The table below lists the density of states near the Fermi level, change in volume per atom and distance to the site's neighbours of 12 point defects in crystals that contain silicon, all calculated with PBE in VASP 6.6.1.

| crystal | crystal structure | defect | DOS within 0.4 eV of the Fermi level (states/eV per atom) | change in volume (%) | mean distance to neighbours (Å) |
|---|---|---|---|---|---|
| Si3C | P3m1 | Al-doped, cell of 32 atoms | 0.14 | 5.7 | 2.33 |
| Si4Ge2SnC3 | Cm | 11.1% B | 0.18 | 1.5 | 1.97 |
| PdPt3Si4 | Pm | Co-doped, cell of 32 atoms | 0.27 | −1.5 | 2.60 |
| CoSi2 | fluorite | Ag-doped, cell of 24 atoms | 0.30 | 4.0 | 2.53 |
| Si4C | C2/m | 12.5% P | 0.30 | 1.2 | 1.83 |
| NiSi | Pnma | 25% Fe | 0.32 | −1.1 | 2.49 |
| NiPtIr2Si4 | Pm | 25% Ga | 0.32 | 2.5 | 2.60 |
| TiSi2 | Fddd | 25% V | 0.33 | −2.7 | 2.64 |
| NiPt4Si5 | P3m1 | Au-doped, cell of 30 atoms | 0.35 | 0.8 | 2.65 |
| CoIr2Si6 | P-3m1 | As-doped, cell of 36 atoms | 0.35 | 0.7 | 2.75 |
| Zr2TiPtSi4 | Pm | 6.25% Zn | 0.52 | −0.9 | 2.73 |
| LaPd2Si2 | I4/mmm | 25% Al, +1.5% biaxial strain in the (001) plane | 0.61 | 1.3 | 2.55 |

There is a tendency, rather than a strict rule, for a larger distance to the site's neighbours to accompany a higher density of states near the Fermi level. Compare Co-doped PdPt3Si4 with NiSi with 25% Fe. The distance to the site's neighbours is 2.60 Å for Co-doped PdPt3Si4 and 2.49 Å for NiSi with 25% Fe, so Co-doped PdPt3Si4 has the larger distance to the site's neighbours, but its density of states near the Fermi level is lower: 0.27 states/eV per atom against 0.32 states/eV per atom.

Another counter-example is given by TiSi2 with 25% V and LaPd2Si2 with 25% Al. Although TiSi2 with 25% V has a larger distance to the site's neighbours (2.64 Å, against 2.55 Å for LaPd2Si2 with 25% Al), its density of states near the Fermi level of 0.33 states/eV per atom is lower than the 0.61 states/eV per atom found for LaPd2Si2 with 25% Al. Averaged over the 3 crystals that contain carbon, the distance to the site's neighbours is 2.04 Å. For the remaining crystals it is 2.62 Å. Of the crystals listed, As-doped CoIr2Si6 has the largest distance to the site's neighbours (2.75 Å) and Si4C with 12.5% P the smallest (1.83 Å).